### Debye temperature, volume per atom, estimated Vickers hardness and maximum zone-centre phonon frequency without LO shift of crystals that contain tin

This section looks at 6 crystals that contain tin. For each of them, the Debye temperature, volume per atom, estimated Vickers hardness and maximum zone-centre phonon frequency without LO shift were calculated with LDA, using VASP 6.6.1.

| crystal | elastic Debye temperature (K) | volume per atom (Å³) | estimated Vickers hardness (GPa) | max. phonon at Γ, no LO shift (cm⁻¹) |
|---|---|---|---|---|
| GeSn (wurtzite) | 264.5 | 27.743 | 5 | 238.28 |
| SiSn (Pmma) | 304.3 | 26.148 | 5 | 409.02 |
| Si4GeSn5 (Imm2) | 313.0 | 26.541 | 6 | 377.86 |
| Si5GeSn2 (Pm) | 368.2 | 23.202 | 6 | 442.04 |
| SnC (zinc blende) | 479.1 | 15.632 | 14 | 563.41 |
| Si3SnC4 (P-43m) | 842.7 | 11.401 | 23 | 796.73 |

Si3SnC4 has the highest maximum zone-centre phonon frequency without LO shift in the table (796.73 cm⁻¹), while the lowest maximum zone-centre phonon frequency without LO shift belongs to GeSn (238.28 cm⁻¹). Ordering the table by volume per atom gives the same sequence of crystals as ordering it by maximum zone-centre phonon frequency without LO shift, but in reverse. Taking only the 3 crystals that contain germanium, the mean maximum zone-centre phonon frequency without LO shift comes out as 352.73 cm⁻¹, compared with 589.72 cm⁻¹ for the remaining ones.